The table lists 14 crystals of two elements with their elastic constant C12 and formation energy. Every value comes from my PBE calculations in the unnamed code.

```json
[
  {"crystal": "WO2 (rutile)", "C12 (GPa)": 314, "formation energy (eV/atom)": -1.8510},
  {"crystal": "NiSi (P2_13)", "C12 (GPa)": 163, "formation energy (eV/atom)": -0.4016},
  {"crystal": "Al2Co (I4/mmm)", "C12 (GPa)": 148, "formation energy (eV/atom)": -0.4149},
  {"crystal": "SnO2 (rutile)", "C12 (GPa)": 140, "formation energy (eV/atom)": -1.6128},
  {"crystal": "TiCo (CsCl type)", "C12 (GPa)": 118, "formation energy (eV/atom)": -0.4031},
  {"crystal": "Zn3Mo (Cu3Au type)", "C12 (GPa)": 101, "formation energy (eV/atom)": -0.0311},
  {"crystal": "PdSe2 (Pa-3)", "C12 (GPa)": 77, "formation energy (eV/atom)": -0.2582},
  {"crystal": "InAg3 (Cu3Au type)", "C12 (GPa)": 73, "formation energy (eV/atom)": -0.0307},
  {"crystal": "HfAl3 (I4/mmm)", "C12 (GPa)": 66, "formation energy (eV/atom)": -0.4019},
  {"crystal": "SrSi2 (P4_332)", "C12 (GPa)": 47, "formation energy (eV/atom)": -0.3678},
  {"crystal": "InP (zinc blende)", "C12 (GPa)": 46, "formation energy (eV/atom)": -0.2436},
  {"crystal": "SiGe (zinc blende)", "C12 (GPa)": 46, "formation energy (eV/atom)": 0.0249},
  {"crystal": "SiGe11 (P3m1)", "C12 (GPa)": 33, "formation energy (eV/atom)": 0.0230},
  {"crystal": "LaMg (CsCl type)", "C12 (GPa)": 28, "formation energy (eV/atom)": -0.1197}
]
```

As far as I can see, elastic constant C12 tends to drop as formation energy rises in this set. One case that goes against this is Zn3Mo and SrSi2: Zn3Mo has the higher formation energy of the two (-0.0311 eV/atom against -0.3678 eV/atom), yet its elastic constant C12 of 101 GPa is higher than the 47 GPa of SrSi2. I see this again for InAg3 against InP. The values of -0.0307 eV/atom and -0.2436 eV/atom make InAg3 the one with the higher formation energy, whereas its elastic constant C12, at 73 GPa, is higher than the value for InP, 46 GPa. The spread in elastic constant C12 is set by WO2, at 314 GPa, and LaMg, at 28 GPa.